Below are 8 films with (100) faces that contain oxygen with their band gap, surface energy and mean nearest-neighbour distance, calculated with r2SCAN+D4 using the unnamed plane-wave code.

| crystal | crystal structure | film | band gap (eV) | surface energy (J/m²) | mean nearest-neighbour distance (Å) |
|---|---|---|---|---|---|
| LaInO(100) | P4/nmm | 10.1 Å | 0.000 | 0.71 | 2.5136 |
| KAg2AsO4(100) | I-42m | 8.8 Å | 1.104 | 0.52 | 1.9610 |
| MgZn4O5(100) | C2/m | 8.7 Å | 0.000 | 2.48 | 1.9742 |
| LaBiTeO2(100) | I4mm | 8.1 Å | 1.804 | 0.89 | 2.3820 |
| Ba2Sr2P2O(100) | I4/mmm | 7.2 Å | 0.000 | 0.97 | 2.7599 |
| Ba2Cu2O3(100) | C2/m | 12.9 Å | 2.103 | 0.62 | 1.9781 |
| Zn2GaNO2(100) | Cmc2_1 | 4.8 Å | 2.050 | 1.19 | 1.8949 |
| ThSiO4(100) | I4_1/amd | 10.7 Å | 4.926 | 1.04 | 1.7441 |

Compare MgZn4O5(100) and Ba2Cu2O3(100). Their mean nearest-neighbour distance is nearly equal, 1.9742 Å and 1.9781 Å, while their band gap clearly differs, 0.000 eV and 2.103 eV. Ordering the crystals by rising mean nearest-neighbour distance puts them roughly in order of falling band gap. Compare LaBiTeO2(100) and MgZn4O5(100). The mean nearest-neighbour distance is 2.3820 Å for LaBiTeO2(100) and 1.9742 Å for MgZn4O5(100), so LaBiTeO2(100) has the larger mean nearest-neighbour distance. Still, its band gap of 1.804 eV is larger than the 0.000 eV of MgZn4O5(100). Ba2Cu2O3(100) and KAg2AsO4(100) break the pattern too. With 1.9781 Å, Ba2Cu2O3(100) has the larger mean nearest-neighbour distance of the two, while KAg2AsO4(100) has 1.9610 Å. Even so, Ba2Cu2O3(100) has the larger band gap: 2.103 eV, compared with 1.104 eV for KAg2AsO4(100).